**Surface energy and mean nearest-neighbour distance of films with (001) faces**

The workflow computed surface energy and mean nearest-neighbour distance for 9 films with (001) faces. It used PET-OMat-S as the method and UPET 0.3.1 as the program. The results are collected in the following table.

```
crystal       crystal structure    film  surface energy (J/m²)  mean nearest-neighbour distance (Å)
LaSb(001)             rock salt  19.6 Å                    0.5                                 3.24
MgPb(001)                  C2/m  21.4 Å                    0.3                                 3.18
Zr2Hf3(001)                C2/m   7.2 Å                    1.7                                 3.03
HfGe2(001)                 Cmcm   5.6 Å                    1.3                                 2.66
PtSnSe(001)               P2_13  12.7 Å                    0.7                                 2.57
Al5Co2(001)                C2/m  11.9 Å                    1.1                                 2.43
NiAs2(001)                 Pa-3  11.6 Å                    0.7                                 2.34
Co2MoB4(001)               Immm   6.2 Å                    2.3                                 1.93
RuWO4(001)              P-42_1m   5.7 Å                    1.8                                 1.87
```

The surface energy ranges from 0.3 J/m² for MgPb(001) to 2.3 J/m² for Co2MoB4(001). Crystals with a higher surface energy mostly have a smaller mean nearest-neighbour distance. Zr2Hf3(001) and NiAs2(001) are an example of an exception. Although the surface energy of Zr2Hf3(001) is higher, at 1.7 J/m² against 0.7 J/m², its mean nearest-neighbour distance is larger, at 3.03 Å against 2.34 Å.